Table of band gap and formation energy for crystals of space group P1 that contain phosphorus

This entry collects band gap and formation energy for 10 crystals of space group P1 that contain phosphorus. The values come from r2SCAN calculations carried out in GPAW. Mean atomic masses are taken from the chemical formula rather than from the calculations.

\begin{tabular}{lrrr}
\hline
crystal & band gap (eV) & mean atomic mass (u) & formation energy (eV/atom) \\
\hline
Al3InAs2P2 & 1.814 & 50.9 & -0.6055 \\
Hg2GeSnAs3P & 0.000 & 106.0 & -0.0296 \\
In2CdSnAs3P & 0.000 & 89.6 & -0.2847 \\
Hg2GeSnBi3P & 0.000 & 156.3 & 0.1165 \\
TaNbP2 & 0.000 & 84.0 & -1.0736 \\
Zn2Ge2SbAsP2 & 0.817 & 66.8 & -0.1950 \\
Cd2Ge2Bi2AsP & 0.000 & 111.7 & 0.0268 \\
Zn2Pb2SbAsP2 & 0.000 & 100.5 & -0.0822 \\
Zn2Si2SbAsP2 & 1.110 & 55.7 & -0.2491 \\
Zn2Sn2SbAsP2 & 0.506 & 78.4 & -0.2151 \\
\hline
\end{tabular}

In terms of formation energy, Hg2GeSnBi3P comes top with 0.1165 eV/atom and TaNbP2 bottom with -1.0736 eV/atom. Where the formation energy is higher, the mean atomic mass is usually higher too, although the relation is not strict.

The tendency does not hold for Zn2Ge2SbAsP2 and In2CdSnAs3P. Although Zn2Ge2SbAsP2 has a higher formation energy (-0.1950 eV/atom, against -0.2847 eV/atom for In2CdSnAs3P), its mean atomic mass of 66.8 u is lower than the 89.6 u of In2CdSnAs3P. Among the 4 crystals that contain germanium, the formation energy averages -0.0203 eV/atom. Among the remaining crystals it averages -0.4184 eV/atom. For Zn2Si2SbAsP2 -0.2491 eV/atom, Zn2Ge2SbAsP2 -0.1950 eV/atom, Zn2Sn2SbAsP2 -0.2151 eV/atom, Zn2Pb2SbAsP2 -0.0822 eV/atom, which differ only in one element taken from successive rows of the same group, the formation energy does not vary monotonically.